## Calculated values: mean nearest-neighbour distance, density and formation energy of crystals of space group P4/mmm

The following table gives calculated mean nearest-neighbour distance, density and formation energy for 9 crystals of space group P4/mmm. The calculations used PBEsol as implemented in Quantum ESPRESSO.

```
crystal     mean nearest-neighbour distance (Å)  density (g/cm³)  formation energy (eV/atom)
InAuPd6                                  2.7833           12.844                       −0.26
Cu5Pt                                    2.4917           11.862                       −0.04
Hf3SnPb2O9                               2.2229            9.677                       −2.56
ZrTaPb2O6                                2.1911            9.481                       −2.31
Mn2FeCo                                  2.4083            8.613                        0.07
SrCaW2O6                                 2.1338            7.964                       −2.41
AlFeCo2                                  2.4369            7.483                       −0.30
BaPdO2                                   2.2262            7.314                       −1.61
CaF2                                     2.3659            3.217                       −3.73
```

Among the crystals listed, InAuPd6 has the largest mean nearest-neighbour distance, at 2.7833 Å, and SrCaW2O6 the smallest mean nearest-neighbour distance, at 2.1338 Å. Where the formation energy is higher, the mean nearest-neighbour distance is usually larger too. ZrTaPb2O6 has a higher formation energy than CaF2 (−2.31 eV/atom against −3.73 eV/atom), yet its mean nearest-neighbour distance is smaller, at 2.1911 Å against 2.3659 Å.